# Distance to the site's neighbours and substitution energy of copper-doped crystals that contain oxygen

For 18 copper-doped crystals that contain oxygen I calculated distance to the site's neighbours and substitution energy with MACE-MPA-0. The runs were done in MACE 0.3.16, and the results are in the table.

```
crystal,crystal structure,defect,mean distance to neighbours (Å),substitution energy (eV)
MgZnO2,P3m1,"Cu-doped, cell of 32 atoms",2.024,2.144
Mg3ZnO4,C2/m,"Cu-doped, cell of 32 atoms",2.163,2.046
Mg5ZnO6,P2/m,"Cu-doped, cell of 48 atoms",2.197,1.848
TiZn2O4,P4_122,"Cu-doped, cell of 28 atoms",2.000,2.265
Zn3CdO4,P3m1,"Cu-doped, cell of 32 atoms",2.040,2.236
MgCdSiSnO6,R3,"Cu-doped, cell of 40 atoms",2.449,5.052
Mg2Pd3O8,P6_3mc,"Cu-doped, cell of 26 atoms",2.049,0.170
ZnGeO3,R3c,"Cu-doped, cell of 40 atoms",2.039,2.179
Mg4ZnO5,R-3m,"Cu-doped, cell of 40 atoms",2.185,1.861
ZnSnO3,R-3,"Cu-doped, cell of 40 atoms",2.174,2.333
MgHfSi2O7,C2,"Cu-doped, cell of 44 atoms",2.330,4.996
ZnSb2O4,P4_2/mbc,"Cu-doped, cell of 28 atoms",2.154,2.021
ZnAl2O4,Cmcm,"Cu-doped, cell of 42 atoms",2.193,2.048
Mg3CdO4,P-4m2,"Cu-doped, cell of 32 atoms",2.035,4.533
Mg3Zn3Se5O,R3,"Cu-doped, cell of 24 atoms",1.982,2.957
MgTiAl2O6,P-3m1,"Cu-doped, cell of 40 atoms",2.062,4.823
Na2Nb4O11,C2/m,"Cu-doped, cell of 34 atoms",2.456,3.278
MgZn3O4,P3m1,"Cu-doped, cell of 32 atoms",2.031,4.557
```

Sorted by distance to the site's neighbours, the substitution energy values are scattered without a clear pattern. The distance to the site's neighbours of Cu-doped Na2Nb4O11 is the largest in the set (2.456 Å), and that of Cu-doped Mg3Zn3Se5O is the smallest (1.982 Å).

Defect energies are for neutral defects, with atoms exchanged with the pure elements.